Calculations with r2SCAN in GPAW 26.7.0 give the surface energy and density of states near the Fermi level of the 7 films with (100) faces listed here.

| crystal | crystal structure | film | surface energy (J/m²) | DOS within 0.2 eV of the Fermi level (states/eV per atom) |
|---|---|---|---|---|
| Cu5Pt(100) | C2/m | 5.2 Å | 1.736 | 0.399 |
| Si7C(100) | C2/m | 7.5 Å | -0.058 | 0.310 |
| TiSi(100) | Cmmm | 9.0 Å | 1.650 | 0.736 |
| BaMg2Ge2(100) | I4/mmm | 6.9 Å | 0.964 | 0.486 |
| SrAl4(100) | I4/mmm | 11.0 Å | 0.850 | 0.332 |
| Pt2SiGe(100) | Pmma | 9.8 Å | 0.629 | 0.156 |
| NbAl3(100) | I4/mmm | 3.8 Å | 2.150 | 0.852 |

Among these crystals, the surface energy is highest for NbAl3(100) and lowest for Si7C(100), at 2.150 J/m² and -0.058 J/m² respectively. There is a tendency for a higher density of states near the Fermi level to go with a higher surface energy.

One counterexample is Si7C(100), whose density of states near the Fermi level of 0.310 states/eV per atom is higher than that of Pt2SiGe(100) (0.156 states/eV per atom), although its surface energy, -0.058 J/m², is lower than the 0.629 J/m² of Pt2SiGe(100). Grouping the table shows a mean surface energy of 0.740 J/m² among the 3 crystals that contain silicon and of 1.425 J/m² among the remainder.